Below are surface energy, density of states near the Fermi level and work function of 11 films with (100) faces that contain niobium. All values come from PBEsol calculations run in GPAW 26.7.0.

\begin{tabular}{lrrrrr}
\hline
crystal & crystal structure & film & surface energy (J/m²) & DOS within 0.2 eV of the Fermi level (states/eV per atom) & work function (eV) \\
\hline
NbVO4(100) & I-4m2 & 5.8 Å & 0.82 & 0.31 & 3.982 \\
TaNb(100) & P2\_1/m & 8.4 Å & 2.79 & 1.26 & 3.997 \\
NbCrC(100) & P4/nmm & 7.7 Å & 3.54 & 0.80 & 4.043 \\
Ta2Nb3WC6(100) & C2/m & 9.4 Å & 3.35 & 0.39 & 4.151 \\
TiNbSi2Ge2(100) & C2 & 6.4 Å & 1.95 & 0.56 & 4.291 \\
Nb2MnCrP2(100) & Pmn2\_1 & 5.3 Å & 2.81 & 0.86 & 4.335 \\
Ta3NbN4(100) & Imm2 & 5.9 Å & 3.35 & 0.60 & 4.353 \\
NbAl2Ru(100) & I-4m2 & 5.9 Å & 2.13 & 0.59 & 4.499 \\
NbCoNiSi2(100) & I-4m2 & 7.1 Å & 2.70 & 0.92 & 4.740 \\
NbRuO4(100) & Cmmm & 9.7 Å & 1.21 & 0.81 & 4.764 \\
NbIrSi(100) & Pnma & 12.8 Å & 3.35 & 0.44 & 4.859 \\
\hline
\end{tabular}

In this set, the density of states near the Fermi level does not follow the work function in any clear way. The work function of NbVO4(100) is 3.982 eV, that of TaNb(100) is 3.997 eV, nearly the same. The density of states near the Fermi level is 0.31 states/eV per atom for NbVO4(100) but 1.26 states/eV per atom for TaNb(100).